# Ionisation energy, minimum direct gap and electron affinity of films with (001) faces

The ionisation energy, minimum direct gap and electron affinity of 18 films with (001) faces were calculated with SIESTA 5.4.2 at the LDA level and are collected in the table.

| crystal | crystal structure | film | ionisation energy (eV) | minimum direct gap (eV) | electron affinity (eV) |
|---|---|---|---|---|---|
| SrF2(001) | Pnma | 3.7 Å | 8.438 | 7.572 | 0.94 |
| Li2TiF6(001) | P4_2/mnm | 8.9 Å | 8.346 | 4.777 | 3.66 |
| SiO2(001) | P4_12_12 | 8.6 Å | 8.236 | 3.809 | 4.47 |
| Ca3Mg2Cl10(001) | – | 10 Å, Mg at the surface | 7.401 | 4.809 | 2.60 |
| NbInO4(001) | P2/c | 5.1 Å | 7.036 | 2.611 | 4.64 |
| CaSO4(001) | Cmcm | 3.5 Å | 6.889 | 5.750 | 1.71 |
| CaCl2(001) | – | 10 Å, Ca at the surface | 6.695 | 4.974 | 1.74 |
| SnO2(001) | rutile | 8.0 Å | 6.602 | 0.339 | 6.26 |
| NaCl(001) | – | 14 Å, Na at the surface | 6.551 | 5.065 | 1.49 |
| Na3Ag2Cl5(001) | – | 14 Å, Ag at the surface | 5.989 | 3.033 | 4.23 |
| HfSO(001) | P2_13 | 5.6 Å | 5.891 | 2.598 | 3.39 |
| MgZnO2(001) | – | 12 Å, Zn at the surface | 5.734 | 1.377 | 4.42 |
| Ge(001) | diamond | 4.3 Å, H-capped | 5.434 | 2.201 | 3.23 |
| MgO(001) | rock salt | 6.3 Å | 5.394 | 3.904 | 1.49 |
| Si(001) | diamond | 6.8 Å, H-capped | 5.324 | 1.530 | 3.79 |
| Ba2Ca3Cl10(001) | – | 10 Å, Ba at the surface | 5.266 | 4.627 | 0.64 |
| Sn(001) | diamond | 8.2 Å, H-capped | 5.039 | 0.942 | 4.10 |
| PbS(001) | rock salt | 14.7 Å | 4.375 | 0.655 | 3.72 |

The minimum direct gap generally runs against the electron affinity: where one is larger, the other is usually smaller. Not every pair fits. NbInO4(001) has an electron affinity of 4.64 eV and PbS(001) one of 3.72 eV, yet the minimum direct gap of NbInO4(001) (2.611 eV) is larger than that of PbS(001) (0.655 eV).